The table lists the mean nearest-neighbour distance, bulk modulus, shear modulus and minimum optical phonon frequency of 9 crystals of four elements, calculated with MACE-MPA-0 in MACE 0.3.16.

<table>
<tr><th>crystal</th><th>structure</th><th>mean nearest-neighbour distance (Å)</th><th>bulk modulus (GPa)</th><th>shear modulus (GPa)</th><th>min. optical phonon at Γ (cm⁻¹)</th></tr>
<tr><td>BaWP2O8</td><td>C2/m</td><td>1.69</td><td>54.9</td><td>26.46</td><td>38</td></tr>
<tr><td>AlGaInN3</td><td>Cm</td><td>1.96</td><td>161.0</td><td>85.51</td><td>129</td></tr>
<tr><td>ZnCdRh4O8</td><td>F-43m</td><td>2.07</td><td>162.3</td><td>41.84</td><td>118</td></tr>
<tr><td>Ga2Fe3Mo3C2</td><td>P-4m2</td><td>2.11</td><td>229.6</td><td>96.11</td><td>75</td></tr>
<tr><td>Ca8ZnSnO10</td><td>R-3m</td><td>2.39</td><td>108.5</td><td>51.96</td><td>−53</td></tr>
<tr><td>LuCo2SiGe</td><td>I4mm</td><td>2.42</td><td>141.0</td><td>67.46</td><td>97</td></tr>
<tr><td>PtRu3Si2Ge2</td><td>Amm2</td><td>2.52</td><td>169.9</td><td>69.73</td><td>64</td></tr>
<tr><td>YZnAlPd</td><td>F-43m</td><td>2.88</td><td>92.0</td><td>7.59</td><td>77</td></tr>
<tr><td>Ge2BiSb3Te8</td><td>Pm</td><td>2.99</td><td>39.0</td><td>9.54</td><td>13</td></tr>
</table>

No crystal in the table exceeds the shear modulus of Ga2Fe3Mo3C2 (96.11 GPa), and none falls below that of YZnAlPd (7.59 GPa). As a tendency, crystals whose bulk modulus is higher also have a higher shear modulus. An exception is ZnCdRh4O8: its bulk modulus is higher than that of LuCo2SiGe (162.3 GPa against 141.0 GPa), yet its shear modulus is lower (41.84 GPa against 67.46 GPa). Nearly equal in bulk modulus (161.0 GPa and 162.3 GPa), AlGaInN3 and ZnCdRh4O8 differ clearly in shear modulus (85.51 GPa and 41.84 GPa). In the table below, negative frequencies denote imaginary modes, which show that the structure is not stable in this form.